Computed mean nearest-neighbour distance, formation energy and band gap for crystals that contain strontium

Here we collect mean nearest-neighbour distance, formation energy and band gap of 10 crystals that contain strontium, each value calculated with MS2 using VASP 6.6.1.

| crystal | mean nearest-neighbour distance (Å) | formation energy (eV/atom) | band gap (eV) |
|---|---|---|---|
| SrGa2Pd2 (I4/mmm) | 2.674 | -0.6973 | 0.0 |
| SrPd2Sb2 (I4/mmm) | 2.827 | -0.8007 | 0.0 |
| SrPd2As2 (I4/mmm) | 2.694 | -0.7963 | 0.0 |
| Sr2TiPbO6 (Amm2) | 2.091 | -2.5405 | 1.1 |
| SrH2 (fluorite) | 2.537 | -0.6503 | 1.3 |
| SrMg2N2 (P-3m1) | 2.274 | -0.7780 | 2.1 |
| K2SrTa2O7 (I4/mmm) | 2.147 | -2.8742 | 2.3 |
| Sr2TaAlO6 (Fm-3m) | 2.085 | -3.2598 | 3.8 |
| Sr2ZrHfO6 (C2/m) | 2.162 | -3.5274 | 4.0 |
| SrCl2 (Pnnm) | 2.901 | -2.6035 | 6.0 |

The formation energy spans from -3.5274 eV/atom for Sr2ZrHfO6 to -0.6503 eV/atom for SrH2. The table shows the formation energy mostly running against the band gap: larger band gap, lower formation energy.

Not every pair follows the pattern. For SrH2 and SrPd2Sb2, the band gaps are 1.3 eV and 0.0 eV, so SrH2 has the larger band gap, yet the formation energies are -0.6503 eV/atom and -0.8007 eV/atom, and the formation energy of SrH2 is the higher one. One more counterexample comes from SrMg2N2 and Sr2TiPbO6. For band gap, we get 2.1 eV for SrMg2N2 and 1.1 eV for Sr2TiPbO6. For formation energy, we get -0.7780 eV/atom for SrMg2N2 and -2.5405 eV/atom for Sr2TiPbO6. So SrMg2N2 has the larger band gap but the higher formation energy. Averaged over the 4 crystals that contain oxygen, the formation energy is -3.0505 eV/atom, against -1.0543 eV/atom for the rest.